Computed maximum zone-centre phonon frequency without LO shift and lattice parameter a, crystals of the CsCl type

The data set covers 11 crystals of the CsCl type. Their maximum zone-centre phonon frequency without LO shift and lattice parameter a are computed values, from MACE-MPA-0 calculations run in MACE 0.3.16.

| crystal | max. phonon at Γ, no LO shift (cm⁻¹) | a (Å) |
|---|---|---|
| SrIn | 104.9 | 4.09 |
| KBr | 77.2 | 4.05 |
| InSn | 87.5 | 3.80 |
| LuAg | 91.0 | 3.57 |
| TiAg | 167.1 | 3.29 |
| NbPt | 24.9 | 3.27 |
| HfOs | 137.6 | 3.25 |
| TaMo | 192.4 | 3.23 |
| MnRh | 197.0 | 3.05 |
| AlIr | 256.0 | 3.01 |
| AlRu | 287.1 | 3.01 |

As a rule, though not without exception, a larger lattice parameter a is accompanied by a lower maximum zone-centre phonon frequency without LO shift in this set. SrIn and NbPt go against this tendency. The lattice parameter a of SrIn is larger (4.09 Å compared with 3.27 Å), but its maximum zone-centre phonon frequency without LO shift, at 104.9 cm⁻¹, is higher than the 24.9 cm⁻¹ of NbPt. Although their lattice parameter a is almost identical, 3.29 Å for TiAg and 3.27 Å for NbPt, the two differ markedly in maximum zone-centre phonon frequency without LO shift: 167.1 cm⁻¹ against 24.9 cm⁻¹. The values of maximum zone-centre phonon frequency without LO shift span from 24.9 cm⁻¹ (NbPt) up to 287.1 cm⁻¹ (AlRu).